## Density of states near the Fermi level and Fermi velocity of crystals that contain strontium

This entry lists 6 crystals that contain strontium together with their density of states near the Fermi level and Fermi velocity, which I obtained from WC calculations in Elk. I used structures relaxed with PBEsol as input for these calculations. Mean atomic masses follow from the formulas and are given here only for comparison.

```
crystal	structure	DOS within 0.2 eV of the Fermi level (states/eV per atom)	mean Fermi velocity (×10⁵ m/s)	mean atomic mass (u)
NaSrHg2	Heusler	0.854	5.499	127.9
SrCaHg2	Heusler	0.603	6.692	132.2
SrPtSb	P-6m2	0.479	6.217	134.8
SrTl	CsCl type	0.583	7.567	146.0
SrCdHg2	Heusler	0.489	8.613	150.3
SrTlHg2	Heusler	0.511	8.734	173.3
```

I see the mean atomic mass and the Fermi velocity rising together in most cases: a crystal with a higher mean atomic mass usually has a higher Fermi velocity. An exception I find is SrPtSb, whose mean atomic mass (134.8 u) is higher than that of SrCaHg2 (132.2 u) while its Fermi velocity (6.217 ×10⁵ m/s) is lower than that of SrCaHg2 (6.692 ×10⁵ m/s).